**Maximum gap near the Fermi level and maximum shift of a host atom across indium interstitials**

This page lists the maximum gap near the Fermi level and maximum shift of a host atom of 13 indium interstitials. I calculated all values with r2SCAN in VASP 6.6.1.

```
crystal,crystal structure,defect,max. gap near the Fermi level (eV),max. shift of a host atom (Å)
AlIn2P3,P3m1,"In interstitial, cell of 25 atoms",0.208,2.633
GaInN2,P3m1,"In interstitial, cell of 37 atoms",0.481,0.790
AlIn5As2P4,P3m1,"In interstitial, cell of 37 atoms",0.579,0.315
InP,zinc blende,"In interstitial, cell of 33 atoms",0.373,0.130
GaInAs2,R3m,"In interstitial, cell of 29 atoms",0.292,1.509
InAlSb2,P3m1,"In interstitial, cell of 37 atoms",0.856,0.115
Ga3InAsP3,Cm,"In interstitial, cell of 33 atoms",0.703,1.680
Ga3InSb4,P-43m,"In interstitial, cell of 33 atoms",0.267,2.652
AlGa3InSb5,R3m,"In interstitial, cell of 31 atoms",0.364,2.635
InAgSe2,I-42d,"In interstitial, cell of 33 atoms",0.532,1.782
AlInAs2,R3m,"In interstitial, cell of 29 atoms",0.542,0.374
InN,wurtzite,"In interstitial, cell of 37 atoms",0.548,1.048
Al5InAs5P,Cm,"In interstitial, cell of 37 atoms",0.718,0.285
```

Maximum gap near the Fermi level ranges from 0.208 eV for the In interstitial in AlIn2P3 up to 0.856 eV for the In interstitial in InAlSb2. Sorting by maximum shift of a host atom puts the crystals roughly, but not exactly, in order of falling maximum gap near the Fermi level. One case against the trend: for the In interstitial in Ga3InAsP3 the maximum shift of a host atom is 1.680 Å and the maximum gap near the Fermi level is 0.703 eV, for the In interstitial in InP the maximum shift of a host atom is 0.130 Å and the maximum gap near the Fermi level is 0.373 eV. The larger maximum shift of a host atom here comes with the larger maximum gap near the Fermi level.